### Band gaps of crystals that contain scandium

The rows hold 10 crystals that contain scandium. Their band gaps are calculated values, obtained with AK13 in VASP. r2SCAN was used for the relaxation that preceded these calculations. The mean atomic masses need no calculation. The formulas fix them.

| crystal | structure | band gap (eV) | mean atomic mass (u) |
|---|---|---|---|
| Sc2AlN3 | P-3m1 | 1.08 | 26.49 |
| YScAl2N4 | P2/m | 1.32 | 30.48 |
| ScAg2BiS4 | P2/m | 1.45 | 74.74 |
| Sc4Cu4Se7S | Imm2 | 1.49 | 63.68 |
| Sc2InN3 | P-3m1 | 1.66 | 41.13 |
| ScAsO4 | Cmmm | 1.86 | 30.65 |
| ScAl2InN4 | P2/m | 2.38 | 33.72 |
| ScAl2GaN4 | P2/m | 2.43 | 28.08 |
| ScSbO4 | Cmmm | 2.59 | 38.45 |
| ScNbO4 | P2/c | 3.76 | 33.64 |

In this table the mean atomic mass neither rises nor falls with the band gap in any clear way. No crystal in the table exceeds ScNbO4 in band gap, at 3.76 eV. None falls below Sc2AlN3, at 1.08 eV.